**Change in volume per atom and distance to the site's neighbours of antimony-doped crystals**

With PBEsol in VASP 6.6.1, the change in volume per atom and distance to the site's neighbours were calculated for 13 antimony-doped crystals. The table collects the results.

\begin{tabular}{lrrrr}
\hline
crystal & crystal structure & defect & change in volume (\%) & mean distance to neighbours (Å) \\
\hline
Si5Pb & P3m1 & Sb-doped, cell of 24 atoms & -0.8 & 2.5727 \\
PtBi & NiAs type & Sb-doped, cell of 32 atoms & -0.6 & 2.7648 \\
SiGe3Sn2N8 & Pm & Sb-doped, cell of 28 atoms & -0.2 & 2.0591 \\
Mg2Cd2Te3Se & R3m & Sb-doped, cell of 32 atoms & -0.2 & 2.7635 \\
Mn2SiS4 & Pnma & Sb-doped, cell of 28 atoms & 0.3 & 2.5432 \\
Si2GeC & I-42d & Sb-doped, cell of 32 atoms & 1.2 & 2.5265 \\
TiTeO & P3m1 & Sb-doped, cell of 27 atoms & 1.7 & 2.5602 \\
IrO2 & P4\_2/mnm & Sb-doped, cell of 24 atoms & 1.7 & 2.0074 \\
In5As2P3 & R3m & Sb-doped, cell of 30 atoms & 1.8 & 2.7616 \\
Si & R-3 & Sb-doped, cell of 32 atoms & 2.1 & 2.6184 \\
W2MoSi6 & C222 & Sb-doped, cell of 36 atoms & 2.1 & 2.7136 \\
NaSi & C2/c & Sb-doped, cell of 32 atoms & 2.3 & 2.7110 \\
VO2 & P4\_2/mnm & Sb-doped, cell of 24 atoms & 3.4 & 1.9916 \\
\hline
\end{tabular}

- Between distance to the site's neighbours and change in volume per atom there is no evident trend across the listed crystals.
- With distance to the site's neighbours values of 2.7648 Å and 2.7616 Å, Sb-doped PtBi and Sb-doped In5As2P3 are almost alike in this respect. Their change in volume per atom, however, differs clearly, at -0.6 % and 1.8 %.
- A mean change in volume per atom of 2.3 % is found for the 3 crystals that contain oxygen, and one of 0.8 % for all others.